**Bulk modulus and mean nearest-neighbour distance of crystals that contain arsenic**

Collected below are 9 crystals that contain arsenic and their bulk modulus and mean nearest-neighbour distance, each value the result of a PBEsol calculation in VASP.

| crystal | structure | bulk modulus (GPa) | mean nearest-neighbour distance (Å) |
|---|---|---|---|
| Al6SbAs3P2 | Cm | 73.0 | 2.4236 |
| Al2InAsP2 | P3m1 | 74.2 | 2.4287 |
| GaAlAs2 | Cm | 71.1 | 2.4552 |
| Al2GaAs3 | Cc | 71.5 | 2.4558 |
| Al3In2As5 | Imm2 | 65.0 | 2.4872 |
| CaHgAsI | Pmm2 | 19.1 | 2.7384 |
| BaAuAs | P-6m2 | 59.8 | 2.8815 |
| NaAs2 | cubic Laves | 55.6 | 2.9849 |
| KSr2AsI2 | P-6m2 | 23.7 | 3.2810 |

KSr2AsI2 tops the list for mean nearest-neighbour distance with 3.2810 Å, while Al6SbAs3P2 comes last with 2.4236 Å. Where the mean nearest-neighbour distance is larger, the bulk modulus is mostly lower. The tendency has exceptions, among them NaAs2 and CaHgAsI. Although the mean nearest-neighbour distance of NaAs2 is larger, at 2.9849 Å against 2.7384 Å, its bulk modulus is higher: 55.6 GPa against 19.1 GPa.